I calculated the lattice parameter a, net spin moment per atom and density of 6 crystals of space group P6/mmm that contain cobalt with PBE in GPAW 26.7.0, and the table below lists the results.

| crystal | a (Å) | net moment per atom (μB) | density (g/cm³) |
|---|---|---|---|
| CoAgRu2 | 5.22 | 1.2 | 9.013 |
| CoCu2Ag | 5.19 | 0.4 | 7.477 |
| TiCo6Ge6 | 5.03 | 0.0 | 8.214 |
| YCo5 | 4.92 | 1.2 | 7.675 |
| CaZrCo10 | 4.84 | 1.2 | 7.408 |
| CaMnCo10 | 4.80 | 1.7 | 7.114 |

The lattice parameter a and the density tend to rise together in this table, although a few rows break the pattern. I note CoCu2Ag as an exception. Against TiCo6Ge6, it has the larger lattice parameter a (5.19 Å against 5.03 Å), while its density is lower (7.477 g/cm³ against 8.214 g/cm³). CoAgRu2 has the largest lattice parameter a in the table (5.22 Å), and CaMnCo10 has the smallest lattice parameter a (4.80 Å).